## Crystals of space group P-3m1: minimum direct gaps

The table lists the minimum direct gaps of 10 crystals of space group P-3m1, calculated with HSE06@PBE in GPAW 26.7.0. Structural relaxation was carried out beforehand with r2SCAN. The mean atomic mass is not a calculated result but follows directly from the chemical formula.

```
crystal,mean atomic mass (u),minimum direct gap (eV)
Pb3Se2S,135.27,0.72
BaCd2As2,102.40,0.81
CaMg2Bi2,101.33,1.13
SrCd2As2,92.46,0.79
CaCd2As2,82.95,0.89
La2SO2,68.38,4.78
KAgCl2,54.47,4.24
CsLi3S2,36.31,3.81
SnSiO4,35.13,3.72
MgBe2N2,14.07,6.54
```

Crystals with a higher mean atomic mass tend to have a smaller minimum direct gap, although not without exception. An exception is La2SO2: its mean atomic mass is higher than that of SnSiO4 (68.38 u against 35.13 u), yet its minimum direct gap is larger (4.78 eV against 3.72 eV). The largest minimum direct gap in the table is found for MgBe2N2, with 6.54 eV. The smallest minimum direct gap is that of Pb3Se2S, with 0.72 eV.